# Crystals that contain boron: band gap, volume per atom and elastic constant C12

For 7 crystals that contain boron, the band gap, volume per atom and elastic constant C12 were calculated with LDA, using the unnamed plane-wave code, and are listed in the table. The mean atomic mass in the table follows from the chemical formula alone.

```
crystal	structure	band gap (eV)	volume per atom (Å³)	mean atomic mass (u)	C12 (GPa)
BN	P-6m2	4.210	8.657	12.41	223
BN	R3m	3.953	8.653	12.41	221
B2PN	P-6m2	0.000	11.837	16.65	244
Al3BN4	P-43m	3.297	9.014	18.47	179
Al3BP4	P-43m	1.041	17.636	26.96	76
VB	rock salt	0.000	9.319	30.88	82
Al3BAs4	P-43m	0.601	19.837	48.93	63
```

On the whole, the elastic constant C12 and the mean atomic mass move in opposite directions: a higher elastic constant C12 mostly goes with a lower mean atomic mass. One exception is B2PN. Its elastic constant C12 of 244 GPa is higher than the 221 GPa of BN (R3m), but its mean atomic mass, 16.65 u, is higher than that of BN (R3m), 12.41 u. The mean elastic constant C12 is 217 GPa among the 4 crystals that contain nitrogen and 74 GPa among those that do not. At 244 GPa, the elastic constant C12 of B2PN is the highest in the set. At the other end is Al3BAs4, with 63 GPa. Measured band gaps are usually larger than those calculated with LDA.